Computed values for crystals of space group R3m: formation energies

The table lists the formation energies of 21 crystals of space group R3m. The values were calculated with PBE in CP2K 2026.2. The mean atomic mass was not computed in the calculations. It is derived from the formula.

\begin{tabular}{lrr}
\hline
crystal & formation energy (eV/atom) & mean atomic mass (u) \\
\hline
MoSiC2 & 0.2594 & 37.01 \\
Sn4PbTe2S3 & -0.3829 & 103.34 \\
MgSnAs2 & -0.2296 & 73.21 \\
Ga5Sb2As3 & -0.2458 & 81.69 \\
BaSnS3 & -0.6709 & 70.44 \\
Al4GaN5 & -1.2309 & 24.77 \\
In4CdAs4Se & -0.3182 & 95.03 \\
Hf2Si3C5 & -0.1029 & 50.13 \\
Al5P3N2 & -0.6664 & 25.58 \\
Zn3Sn2O5 & -1.1128 & 51.36 \\
ZnGa2O4 & -1.6494 & 38.40 \\
GaIn3As2P2 & -0.2791 & 78.25 \\
In3TlCdAs4Se & -0.2415 & 103.99 \\
SrNb3C6 & 0.1267 & 43.84 \\
LiAgO & -0.8067 & 43.60 \\
BaZrO2 & -2.2776 & 65.14 \\
ZrGeSn3C3 & 0.6305 & 69.50 \\
HfTi2Nb2N5 & -1.4923 & 53.01 \\
Hg2TeSe & -0.1842 & 151.94 \\
HfTiPb2O6 & -2.4483 & 73.68 \\
Al3NiAg & -0.0517 & 49.50 \\
\hline
\end{tabular}

Of the crystals in the table, ZrGeSn3C3 has the highest formation energy, at 0.6305 eV/atom. HfTiPb2O6 has the lowest, at −2.4483 eV/atom. Knowing the mean atomic mass of a crystal in this table says little about its formation energy. Averaged over the 5 crystals that contain oxygen, the formation energy is −1.6590 eV/atom. Averaged over the others, it is −0.3175 eV/atom. The mean atomic mass is almost equal for BaSnS3 (70.44 u) and ZrGeSn3C3 (69.50 u). The formation energy is not: −0.6709 eV/atom against 0.6305 eV/atom.